Listed here are 6 crystals that contain niobium together with their maximum atomic spin moments. The calculations used rSCAN as implemented in GPAW. Before these calculations, all structures had been relaxed with PBEsol. Unlike the other columns, the mean atomic mass needs no calculation beyond the formula.

| crystal | structure | mean atomic mass (u) | max. spin moment of an atom (μB) |
|---|---|---|---|
| Nb2CrN3 | P-6m2 | 46.6 | 2.615 |
| Li2NbOsO6 | R-3 | 39.3 | 1.958 |
| TiNbCo8W2 | P3m1 | 81.7 | 1.639 |
| NbCo | CsCl type | 75.9 | 1.574 |
| TaNbIr4Mo2Si4 | Pm | 112.2 | 0.598 |
| TiNbO4 | I-4m2 | 34.1 | 0.419 |

The maximum atomic spin moment is largest for Nb2CrN3 and smallest for TiNbO4, at 2.615 μB and 0.419 μB respectively. Sorting the table by mean atomic mass leaves the maximum atomic spin moment without any clear pattern.